Crystals of space group P3m1: calculated volume per atom and minimum optical phonon frequency

For this numerical experiment the volume per atom and minimum optical phonon frequency of 9 crystals of space group P3m1 were calculated with r2SCAN, using GPAW, and the results are collected in the following table.

| crystal | volume per atom (Å³) | min. optical phonon at Γ (cm⁻¹) |
|---|---|---|
| Zn2HgTe2Se | 28.6 | 24.88 |
| Al2GaAs3 | 22.9 | 64.07 |
| AlIn2SbAs2 | 28.6 | 35.81 |
| AlGa2SbP2 | 23.2 | 57.31 |
| Si4SnC5 | 11.4 | 107.57 |
| Zn3BeTe4 | 26.9 | 38.06 |
| Si3Sn | 23.5 | 74.00 |
| Ga2BAs3 | 19.8 | 60.15 |
| SrGaSiH | 18.9 | 126.50 |

Crystals with a larger volume per atom tend to have a lower minimum optical phonon frequency, although the trend is not strict. Not all crystals follow the trend, as Si3Sn and Ga2BAs3 show. The volume per atom is larger for Si3Sn (23.5 Å³ versus 19.8 Å³), but the minimum optical phonon frequency of Si3Sn, 74.00 cm⁻¹, is higher than that of Ga2BAs3, 60.15 cm⁻¹. If only the 3 crystals that contain silicon are considered, the average volume per atom is 17.9 Å³, whereas the other crystals give an average of 25.0 Å³. These results say nothing about whether all of the crystals can be made, and some of them have so far existed only on paper.